## Crystals of three elements: calculated density and volume per atom

Below are 16 crystals of three elements. Their density and volume per atom come from PET-OMAD-S calculations carried out in UPET 0.3.1. The formula alone fixes the mean atomic mass, so this column is not a calculated result.

```
crystal,structure,mean atomic mass (u),density (g/cm³),volume per atom (Å³)
Zr10CrSb5,I422,98,7.77,21.007
Cu2AuI3,P3m1,117,6.90,28.282
Y2AgGe2,P4/mbm,86,6.83,20.940
Tl3IBr2,P-6m2,150,6.75,36.903
In7As2N5,R3m,73,6.56,18.509
InB2Sb3,Imm2,84,6.27,22.151
Sn4Se3S,P4/mmm,93,6.02,25.657
KTaO3,R-3,54,5.90,15.097
Ge2Se3S,Fmm2,69,5.54,20.682
Ga4As3P,Pc,67,5.04,22.017
TaSi7C8,P3m1,30,4.54,10.816
CsInS2,I-42d,78,4.13,31.316
Al3AsN2,P3m1,31,3.70,13.762
Sc2AlP3,P-6m2,35,3.26,17.798
Na4Br3Cl,Pm-3m,46,3.03,25.177
K2TiCl6,Fm-3m,38,2.44,25.584
```

The largest volume per atom belongs to Tl3IBr2, at 36.903 Å³. The smallest belongs to TaSi7C8, at 10.816 Å³. Comparing any two crystals, the one with the larger volume per atom usually has the higher mean atomic mass too.

The tendency does not hold for K2TiCl6 and Y2AgGe2. Although K2TiCl6 has the larger volume per atom, 25.584 Å³ compared with 20.940 Å³, its mean atomic mass of 38 u is lower than the 86 u of Y2AgGe2. The volume per atom hardly separates Sn4Se3S from K2TiCl6 (25.657 Å³ and 25.584 Å³), while the mean atomic mass does: 93 u for Sn4Se3S, 38 u for K2TiCl6.